**Change in volume per atom and distance to the site's neighbours of point defects in crystals that contain tellurium**

Here we compare 12 point defects in crystals that contain tellurium by their change in volume per atom and distance to the site's neighbours. All values come from calculations with rev-vdW-DF2 in VASP 6.6.1.

```
crystal	crystal structure	defect	change in volume (%)	mean distance to neighbours (Å)
Sb4Te5Se	P2/m	12.5% Si	-3.10	2.9169
ScSnSbTe4	R3m	P-doped, cell of 28 atoms	-3.05	2.8899
Sb4Te3Se3	C2/m	12.5% Ge	-2.41	2.9283
ScGeSbTe4	R3m	As-doped, cell of 28 atoms	-2.16	2.6733
TiMoTe3Se	P3m1	P-doped, cell of 24 atoms	-1.58	2.3995
In2TeSe	P-6m2	12.5% As	-1.41	2.6239
GeSb2Te2S2	R3m	Cu-doped, cell of 28 atoms	-0.44	3.0034
GeSb2Te4	R3m	25% Mg	-0.15	2.8525
MoTeSe	P-6m2	8.33% Nb	0.23	2.6766
Ge4Te3S	Pm	25% In, +4.5% biaxial strain in the (010) plane	0.41	2.7256
WMoTe3S	P3m1	Br-doped, +2.4% biaxial strain in the (0001) plane, cell of 24 atoms	1.27	2.6814
MoTe2	P6_3/mmc	25% In	4.46	3.1263
```

The data give no clear link between the distance to the site's neighbours and the change in volume per atom. Of all entries, MoTe2 with 25% In has the largest distance to the site's neighbours, at 3.1263 Å, and P-doped TiMoTe3Se the smallest distance to the site's neighbours, at 2.3995 Å. The 6 crystals that contain antimony have a mean distance to the site's neighbours of 2.8774 Å, the others a mean of 2.7056 Å.